# Computed electron affinity, ionisation energy and band gap for films with (110) faces

The table that follows reports the electron affinity, ionisation energy and band gap of 9 films with (110) faces, each calculated with PBE in CP2K. The crystal structures used here had been relaxed beforehand with a different method, PBEsol.

\begin{tabular}{lrrrrr}
\hline
crystal & crystal structure & film & electron affinity (eV) & ionisation energy (eV) & band gap (eV) \\
\hline
MgO(110) & – & 10 Å, Mg at the surface & 2.73 & 4.76 & 2.032 \\
Pb2TeSe(110) & Pmc2\_1 & 6.3 Å & 3.46 & 4.49 & 1.030 \\
YSc4AlN6(110) & – & 9 Å, Al at the surface & 3.79 & 4.06 & 0.274 \\
ScAuSn(110) & half-Heusler & 4.5 Å & 3.79 & 4.13 & 0.339 \\
Ta2O5(110) & Cmmm & 7.3 Å & 3.94 & 6.69 & 2.752 \\
InCuSe2(110) & I-42d & 4.1 Å & 3.94 & 5.27 & 1.330 \\
In5Sb2As3(110) & – & 11 Å, Sb at the surface & 4.00 & 4.43 & 0.430 \\
In2Si2O7(110) & C2/m & 5.2 Å & 5.08 & 7.25 & 2.172 \\
GeSnO4(110) & I4\_1md & 6.9 Å & 6.33 & 8.06 & 1.723 \\
\hline
\end{tabular}

Of all the entries, GeSnO4(110) reaches the highest ionisation energy, 8.06 eV, whereas YSc4AlN6(110) shows the lowest, 4.06 eV. As a rule, though not without exceptions, a higher ionisation energy goes along with a larger band gap in this set. An exception is GeSnO4(110): its ionisation energy is higher than that of Ta2O5(110) (8.06 eV against 6.69 eV), yet its band gap is smaller (1.723 eV against 2.752 eV).